For 13 crystals that contain magnesium, the Poisson's ratio, elastic constant C12 and Young's modulus given below were obtained from PET-MAD-S 1.6 calculations performed with UPET.

```
crystal                    Poisson's ratio  C12 (GPa)  Young's modulus (GPa)
MgReN2 (P6_3/mmc)                   0.2195      248.5                  364.2
MgZn4O5 (I-4m2)                     0.3660       76.9                  113.7
MgAuF3 (cubic perovskite)           0.3305       67.9                  102.3
Mg3GaN (Pm-3m)                      0.2257       52.0                  120.6
YMgAg (P-62m)                       0.3655       48.5                   40.5
Mg5Hg3SeS7 (P3m1)                   0.3592       47.5                   46.5
MgZn2SeS2 (P3m1)                    0.3109       44.8                   71.3
MgSc (CsCl type)                    0.2438       43.0                   79.7
Mg6Se5S (P3m1)                      0.3401       38.1                   46.8
Rb2MgF4 (I4/mmm)                    0.2701       29.4                   63.5
Li3Mg5 (Im-3m)                      0.2654       26.2                   41.6
Mg3Te2Se (I-4m2)                    0.3318       21.1                   39.4
NaMgSb (P4/nmm)                     0.1879        2.9                   54.3
```

In general, a higher elastic constant C12 is accompanied by a higher Young's modulus. One departure from the trend involves YMgAg and Rb2MgF4: YMgAg has the higher elastic constant C12 of the two (48.5 GPa versus 29.4 GPa) but the lower Young's modulus (40.5 GPa versus 63.5 GPa). Among the crystals considered, MgReN2 has the highest elastic constant C12 (248.5 GPa) and NaMgSb the lowest (2.9 GPa).